This brief covers 9 crystals of two elements. Their minimum direct gaps, as listed in the table, were calculated with HISS+SOC in the unnamed code. The geometries were not optimised in these runs but taken from relaxations performed with r2SCAN. The values of mean atomic mass derive from the composition, not from the calculations.

| crystal | structure | minimum direct gap (eV) | mean atomic mass (u) |
|---|---|---|---|
| HgS | P6_3mc | 0.78 | 116.33 |
| HfO2 | P2_1/c | 6.60 | 70.16 |
| ZnSe | R3m | 2.75 | 72.18 |
| ZnS | R3m | 3.95 | 48.72 |
| ZnTe | R3m | 2.32 | 96.49 |
| Ta2S5 | C2/m | 0.92 | 74.60 |
| ZnS | P6_3mc | 3.91 | 48.72 |
| PbSe2 | I4/mcm | 0.74 | 121.71 |
| ZnO | R3m | 3.41 | 40.69 |

In general, the minimum direct gap is smaller where the mean atomic mass is higher, although the trend is not strict. The tendency does not hold for HfO2 and ZnO. Although HfO2 has a higher mean atomic mass (70.16 u, against 40.69 u for ZnO), its minimum direct gap of 6.60 eV is larger than the 3.41 eV of ZnO.